Entropy at 298 K, elastic constant C33 and Poisson's ratio of crystals of three elements

Below are 6 crystals of three elements. We calculated their entropy at 298 K, elastic constant C33 and Poisson's ratio with PET-OMAD-S, using UPET 0.3.1.

```
crystal   structure  entropy at 298 K (J/(K·mol of atoms))  C33 (GPa)  Poisson's ratio
PbClF        P4/nmm                                     40       66.3            0.338
Al3InP4       I-42m                                     25      111.2            0.291
NaRhO2         R-3m                                     18      152.0            0.270
ZrCo2Si2     I4/mmm                                     23      322.6            0.255
ZrTaN2        P-3m1                                     20      572.4            0.245
KYO2           R-3m                                     24      140.8            0.243
```

The elastic constant C33 is highest for ZrTaN2 (572.4 GPa) and lowest for PbClF (66.3 GPa). Compare the elastic constant C33 and entropy at 298 K columns. Mostly, where the elastic constant C33 is higher, the entropy at 298 K is lower. Take ZrCo2Si2 and NaRhO2. The elastic constant C33 of ZrCo2Si2 is higher (322.6 GPa vs. 152.0 GPa), but its entropy at 298 K is higher (23 J/(K·mol of atoms) vs. 18 J/(K·mol of atoms)). This goes against the trend.